The table lists the defect formation energy and maximum shift of a host atom of 13 point defects in crystals that contain tantalum, calculated with MACE-MPA-0 in MACE 0.3.16.

```json
[
  {"crystal": "ScTaInC", "crystal structure": "P-6m2", "defect": "O interstitial, cell of 33 atoms", "defect formation energy (eV)": -4.128, "max. shift of a host atom (Å)": 0.4},
  {"crystal": "TaAl", "crystal structure": "P4/mmm", "defect": "N interstitial, cell of 33 atoms", "defect formation energy (eV)": -1.371, "max. shift of a host atom (Å)": 0.1},
  {"crystal": "TaAsO5", "crystal structure": "P4/nmm", "defect": "Ta interstitial, cell of 29 atoms", "defect formation energy (eV)": -1.022, "max. shift of a host atom (Å)": 1.3},
  {"crystal": "Ti3TaSi4", "crystal structure": "Pmmm", "defect": "Ti-on-Ta antisite, cell of 32 atoms", "defect formation energy (eV)": -0.669, "max. shift of a host atom (Å)": 0.0},
  {"crystal": "TaWMo2", "crystal structure": "Heusler", "defect": "Mo-on-Ta antisite, cell of 32 atoms", "defect formation energy (eV)": 0.391, "max. shift of a host atom (Å)": 0.0},
  {"crystal": "TiTaNbC3", "crystal structure": "Cm", "defect": "Ta-on-Ti antisite, +0.75% biaxial strain in the (10-10) plane, cell of 24 atoms", "defect formation energy (eV)": 0.572, "max. shift of a host atom (Å)": 0.0},
  {"crystal": "TaNi5", "crystal structure": "F-43m", "defect": "Ni-on-Ta antisite, cell of 24 atoms", "defect formation energy (eV)": 1.689, "max. shift of a host atom (Å)": 0.0},
  {"crystal": "TaMo2B6", "crystal structure": "P6/mmm", "defect": "Ta vacancy, cell of 35 atoms", "defect formation energy (eV)": 1.900, "max. shift of a host atom (Å)": 0.1},
  {"crystal": "Ti3TaAl8", "crystal structure": "Imm2", "defect": "Al vacancy (site 4 of 8), cell of 23 atoms", "defect formation energy (eV)": 2.329, "max. shift of a host atom (Å)": 0.1},
  {"crystal": "Ta5Si3", "crystal structure": "I4/mcm", "defect": "Si vacancy (10-fold site), cell of 31 atoms", "defect formation energy (eV)": 4.226, "max. shift of a host atom (Å)": 0.0},
  {"crystal": "Ta3NbO10", "crystal structure": "Pm", "defect": "O vacancy (site 2 of 10), cell of 27 atoms", "defect formation energy (eV)": 4.938, "max. shift of a host atom (Å)": 0.2},
  {"crystal": "CaZrTa2O8", "crystal structure": "C2", "defect": "O vacancy (site 2 of 4), cell of 23 atoms", "defect formation energy (eV)": 5.759, "max. shift of a host atom (Å)": 0.4},
  {"crystal": "LaScTa2O8", "crystal structure": "Cm", "defect": "O vacancy (site 1 of 8), cell of 23 atoms", "defect formation energy (eV)": 6.022, "max. shift of a host atom (Å)": 0.7}
]
```

Between the defect formation energy and the maximum shift of a host atom of these crystals there is no clear connection.

All defects are taken as neutral, with energies for atoms exchanged with the pure elements.